### Minimum direct gap, lattice thermal conductivity at 300 K and mean nearest-neighbour distance of crystals of space group Immm

This table covers 6 crystals of space group Immm. Listed are minimum direct gap, lattice thermal conductivity at 300 K and mean nearest-neighbour distance, calculated at the PBEsol level with Quantum ESPRESSO.

\begin{tabular}{lrrr}
\hline
crystal & minimum direct gap (eV) & lattice thermal conductivity at 300 K (W/(m K)) & mean nearest-neighbour distance (Å) \\
\hline
Sc2AlN3 & 1.544 & 12.73 & 2.125 \\
K2PdS2 & 1.597 & 3.30 & 2.700 \\
ScIn2N3 & 1.368 & 11.32 & 2.267 \\
ScAl2N3 & 2.183 & 17.40 & 2.044 \\
K2PdSe2 & 1.291 & 2.28 & 2.818 \\
Sc2InN3 & 1.591 & 13.15 & 2.221 \\
\hline
\end{tabular}

Values of minimum direct gap range from 1.291 eV for K2PdSe2 to 2.183 eV for ScAl2N3. Lattice thermal conductivity at 300 K generally follows minimum direct gap: crystals whose minimum direct gap is larger mostly have a higher lattice thermal conductivity at 300 K. An exception: K2PdS2 has a minimum direct gap of 1.597 eV against 1.544 eV for Sc2AlN3, so the larger value, but a lattice thermal conductivity at 300 K of 3.30 W/(m K) against 12.73 W/(m K), which is lower. K2PdS2 and Sc2InN3 have nearly the same minimum direct gap, 1.597 eV and 1.591 eV, but clearly different lattice thermal conductivity at 300 K: 3.30 W/(m K) against 13.15 W/(m K).